Films that contain silicon and their calculated band gap, ionisation energy and electron affinity

Calculations with VASP at the HSE06 level supply the band gap, ionisation energy and electron affinity of the 10 films that contain silicon assembled in the table. The crystal structures used here had previously been relaxed with PBEsol.

| crystal | crystal structure | film | band gap (eV) | ionisation energy (eV) | electron affinity (eV) |
|---|---|---|---|---|---|
| SiGe3(11-20) | P3m1 | 7.9 Å, H-capped | 2.099 | 5.1 | 3.013 |
| SnSiO4(010) | Cmmm | 6.4 Å | 3.243 | 8.7 | 5.482 |
| Si2GeSn(11-20) | R3m | 6.1 Å, H-capped | 2.139 | 5.1 | 2.994 |
| SiGe5(100) | Imm2 | 8.0 Å, H-capped | 1.907 | 4.9 | 3.001 |
| SiGe(100) | I-4m2 | 7.9 Å, H-capped | 1.840 | 5.0 | 3.142 |
| Si3Sn(11-20) | P3m1 | 6.0 Å, H-capped | 2.768 | 5.5 | 2.767 |
| SiGeN2O(001) | P2_1 | 9.6 Å | 4.160 | 7.4 | 3.242 |
| Al2Si2O7(001) | – | 9 Å, Al at the surface | 6.534 | 8.2 | 1.704 |
| Si2Ge(100) | C2/m | 5.8 Å, H-capped | 2.253 | 5.3 | 3.046 |
| Si5Sn(11-20) | P3m1 | 4.0 Å, H-capped | 2.803 | 5.5 | 2.718 |

The data suggest that the ionisation energy is generally higher in crystals whose band gap is larger. One departure from the trend concerns SiGe5(100) and SiGe(100). Although the band gap of SiGe5(100) is larger, at 1.907 eV compared with 1.840 eV, its ionisation energy is lower, 4.9 eV against 5.0 eV. The band gap spans the range from 1.840 eV for SiGe(100) to 6.534 eV for Al2Si2O7(001).